**Worked example: mean nearest-neighbour distance and surface energy of films with (100) faces**

In the table that follows, each of 12 films with (100) faces is listed with its mean nearest-neighbour distance and surface energy, as calculated in UPET with PET-OMAD-S.

```
crystal         crystal structure    film  mean nearest-neighbour distance (Å)  surface energy (J/m²)
LaSn2(100)                   Cmmm   4.5 Å                               3.1599                  0.697
InBi(100)                  P4/nmm  14.7 Å                               3.1530                  0.445
TaMo(100)                    Cmmm   6.5 Å                               2.6435                  3.397
Ti2W3(100)                   C2/m   6.4 Å                               2.5839                  3.361
ZrHfSe4(100)                I-4m2  10.5 Å                               2.5410                  0.361
ZrTiSi2(100)               Pmn2_1   5.6 Å                               2.4939                  2.021
Ga2In3P5(100)               I-4m2   6.1 Å                               2.4419                  0.782
Al2GaAs3(100)                Imm2   8.1 Å                               2.4392                  0.730
WP2(100)                     C2/m   3.7 Å                               2.4198                  1.714
Zn4TeSe2S(100)              I-42m  11.4 Å                               2.3473                  0.824
CoNi2Si6(100)              I4/mmm   7.6 Å                               2.2897                  1.601
WMoN2(100)                   Pmm2   7.1 Å                               2.1005                  1.999
```

Of all the crystals in the table, LaSn2(100) has the largest mean nearest-neighbour distance, 3.1599 Å, and WMoN2(100) the smallest, 2.1005 Å. Sorting the crystals by surface energy leaves the mean nearest-neighbour distance scattered, so within this table the two are not clearly related.